Calculations with PBE in SIESTA give the band gaps of 14 crystals of space group R3m, collected in the table. Prior relaxation of the structures used PBEsol. Unlike the other columns, the mean atomic mass comes directly from the formula, not from the calculations.

```
crystal     mean atomic mass (u)  band gap (eV)
MgScGaO4                    29.0           3.29
ScAlN2                      25.0           3.01
Zr2SnPbO6                   60.4           2.63
ZrGe2SnO6                   45.1           2.15
ZrTiSn2O6                   47.3           2.06
MgCdSeS                     61.9           1.87
Be3CdSe2S2                  45.2           1.16
Al3In2As5                   68.5           0.77
Cd2AsCl                     83.8           0.00
Ta5NbFe7                   106.8           0.00
TaSiC2                      58.3           0.00
TiTaCN                      63.7           0.00
ZrTaCN                      74.5           0.00
HfTaCN                      96.4           0.00
```

In most cases, the band gap is smaller where the mean atomic mass is higher. The trend does not hold for Al3In2As5 and TaSiC2. Although the mean atomic mass of Al3In2As5 is higher (68.5 u versus 58.3 u), its band gap, 0.77 eV, is larger than that of TaSiC2, 0.00 eV. The 5 crystals that contain tantalum have a mean band gap of 0.00 eV, the others one of 1.88 eV.